**Calculated band gaps of crystals of space group P-6m2 that contain nitrogen**

For 7 crystals of space group P-6m2 that contain nitrogen we collect here the band gaps, obtained from calculations with mBJ in VASP 6.6.1. The crystal structures had been relaxed beforehand with PBE+D3(BJ). The mean atomic mass is included for reference. It comes from the formula, not from the calculations.

| crystal | mean atomic mass (u) | band gap (eV) |
|---|---|---|
| AlBPN | 20.7 | 0.549 |
| Al4B4AsP3N4 | 23.4 | 0.454 |
| AlGa3B4P4N4 | 28.7 | 0.704 |
| AlBAsN | 31.7 | 0.195 |
| Al3GaB4As4N4 | 34.4 | 0.245 |
| GaBAsN | 42.4 | 0.396 |
| AlBSbN | 43.4 | 0.000 |

There is a general tendency for the mean atomic mass to be lower where the band gap is larger. The tendency breaks down for GaBAsN and AlBAsN: GaBAsN has the larger band gap of the two (0.396 eV against 0.195 eV), yet its mean atomic mass (42.4 u) is higher than that of AlBAsN (31.7 u).